The values in the table are the mean nearest-neighbour distance, minimum optical phonon frequency, elastic constant C13 and formation energy of 20 crystals that contain cadmium, each calculated with PBEsol in Quantum ESPRESSO.

```
crystal            mean nearest-neighbour distance (Å)  min. optical phonon at Γ (cm⁻¹)  C13 (GPa)  formation energy (eV/atom)
CdGeN2 (R3m)                                      1.92                             82.8      91.78                      0.2112
CdHg4Te5 (I-4m2)                                  2.82                             18.9      36.68                     -0.1668
Cd2HgTeS2 (P3m1)                                  2.57                             20.9      36.42                     -0.3678
CdHgSeS (P3m1)                                    2.56                             27.8      39.93                     -0.3689
InCdAsS (R3m)                                     2.56                             40.5      37.00                     -0.3949
ZnCd2Te2Se (P3m1)                                 2.64                             30.0      31.99                     -0.4212
MgCdHgTe3 (P3m1)                                  2.80                             21.5      26.95                     -0.4304
CaCd2Sb2 (P-3m1)                                  2.93                             45.2      26.01                     -0.4566
Cd2HgS3 (P3m1)                                    2.53                             26.7      43.91                     -0.4767
Be2CdN2 (P-3m1)                                   1.92                            104.0     119.14                     -0.5115
Cd3SnS4 (P4/mmm)                                  2.68                             44.3      45.03                     -0.5334
ZnCd2HgS4 (P-4m2)                                 2.46                             25.5      58.16                     -0.5487
Be5CdSe6 (P3m1)                                   2.25                             34.4      34.87                     -0.6931
CdHgO2 (R-3m)                                     2.06                             87.4      82.10                     -0.7416
MgZnCd2S4 (P3m1)                                  2.42                             35.8      44.46                     -0.8555
Zn3CdO4 (R-3m)                                    2.16                             79.2     128.64                     -1.2595
MgCdC2O6 (R-3)                                    1.47                            130.0      70.50                     -1.7794
Cd2HgF6 (P-3m1)                                   2.33                             59.3      94.43                     -1.9094
CdP2O6 (P-31m)                                    1.77                            140.5      82.69                     -1.9515
BaCdF4 (R-3m)                                     2.39                             54.8      66.45                     -2.9613
```

The elastic constant C13 ranged from 26.01 GPa for CaCd2Sb2 to 128.64 GPa for Zn3CdO4. The mean nearest-neighbour distance and the elastic constant C13 tended to move in opposite directions in this table. One exception was Cd3SnS4 compared with Be5CdSe6. Its mean nearest-neighbour distance was larger, at 2.68 Å versus 2.25 Å, but its elastic constant C13, at 45.03 GPa, was higher than the 34.87 GPa of Be5CdSe6.